**Calculated work function, mean nearest-neighbour distance and surface energy of films that contain silicon**

For 9 films that contain silicon, the work function, mean nearest-neighbour distance and surface energy were calculated with PBE, using the unnamed plane-wave code, and are collected in the following table.

| crystal | crystal structure | film | work function (eV) | mean nearest-neighbour distance (Å) | surface energy (J/m²) |
|---|---|---|---|---|---|
| TiSi(010) | Cmmm | 10.5 Å | 3.645 | 2.6421 | 1.2 |
| W3MoSi8(010) | Cmmm | 7.9 Å | 4.460 | 2.5495 | 2.4 |
| LaMn2Si2(101) | I4/mmm | 3.8 Å | 4.620 | 2.4967 | 1.7 |
| TiPtSi(010) | Pnma | 5.7 Å | 4.575 | 2.4627 | 2.2 |
| PdPtSi(10-10) | P-62m | 22.4 Å | 4.823 | 2.4425 | 1.5 |
| CoIrSiGe(100) | P2_1 | 14.1 Å | 4.570 | 2.3859 | 1.2 |
| NiPdSiGe(010) | Pmn2_1 | 17.2 Å | 4.710 | 2.3857 | 1.3 |
| CoCuSi4(11-20) | R-3m | 7.8 Å | 4.574 | 2.3252 | 1.1 |
| Si2GeC(11-20) | R3m | 5.2 Å | 4.786 | 2.0016 | 0.6 |

The surface energy and the mean nearest-neighbour distance broadly rise together: the crystals with a higher surface energy mostly have a larger mean nearest-neighbour distance. This does not hold for TiPtSi(010) and TiSi(010). The surface energy of TiPtSi(010) is higher (2.2 J/m² against 1.2 J/m²), but its mean nearest-neighbour distance is smaller, at 2.4627 Å against 2.6421 Å. Of all crystals listed, TiSi(010) has the largest mean nearest-neighbour distance, at 2.6421 Å, and Si2GeC(11-20) the smallest, at 2.0016 Å.